For 10 crystals that contain antimony, the mean nearest-neighbour distance and density of states near the Fermi level were calculated with PBE using the unnamed plane-wave code. The results are collected in the following table. The column for mean atomic mass requires no calculation of the kind described above. It is determined by the formula.

```
crystal	structure	mean nearest-neighbour distance (Å)	mean atomic mass (u)	DOS within 0.2 eV of the Fermi level (states/eV per atom)
VNi2Sb	Heusler	2.627	72.52	1.07
NaSb	Fd-3m	3.323	72.38	0.58
Ca3Al2GaSb	Imm2	2.868	52.24	0.37
CdRuSbP	R3m	2.397	91.55	0.53
AlCoAgSb	Pmn2_1	2.535	78.89	0.56
MgScBiSb	P4/nmm	3.062	100.00	0.59
Al2Sb2AsP3	Amm2	2.462	58.17	0.37
Hf2Ta3CrSb2	Pm	2.714	149.42	0.83
BaCaCd4Sb4	P2/m	3.000	111.41	0.03
InBSb2	P-4m2	2.498	92.29	0.14
```

The density of states near the Fermi level ranges from 0.03 states/eV per atom for BaCaCd4Sb4 to 1.07 states/eV per atom for VNi2Sb. For these crystals, knowing the mean nearest-neighbour distance gives little indication of the density of states near the Fermi level. AlCoAgSb and InBSb2 have nearly the same mean nearest-neighbour distance (2.535 Å and 2.498 Å) but clearly different values of the density of states near the Fermi level (0.56 states/eV per atom and 0.14 states/eV per atom).